The distance to the site's neighbours, change in volume per atom and substitution energy of 6 point defects in crystals that contain sulfur, calculated at the optPBE-vdW level with VASP, are listed in the table.

```
crystal	crystal structure	defect	mean distance to neighbours (Å)	change in volume (%)	substitution energy (eV)
Sn2Sb2Te4S	P-3m1	Br-doped, cell of 36 atoms	3.272	0.55	-0.474
Hf2PtS6	P-3m1	As-doped, cell of 36 atoms	2.696	-0.48	2.925
GeS2	P4_2/nmc	Te-doped, cell of 24 atoms	2.595	3.31	0.946
SiS2	CdI2 type	V-doped, cell of 27 atoms	2.388	0.39	-0.448
CuIrGeS4	Imma	Si-doped, cell of 28 atoms	2.365	-1.25	-0.711
MgCu2SiS4	Pmn2_1	B-doped, cell of 32 atoms	1.963	-2.35	1.161
```

The largest distance to the site's neighbours is found for Br-doped Sn2Sb2Te4S (3.272 Å), the smallest for B-doped MgCu2SiS4 (1.963 Å). As a general tendency, crystals whose change in volume per atom is larger also have a larger distance to the site's neighbours. This tendency is not followed by Te-doped GeS2 and Br-doped Sn2Sb2Te4S. Although the change in volume per atom of Te-doped GeS2 is larger (3.31 % against 0.55 %), its distance to the site's neighbours of 2.595 Å is smaller than the 3.272 Å of Br-doped Sn2Sb2Te4S.

All defects are neutral. Their energies are given with respect to exchange of atoms with the pure elements.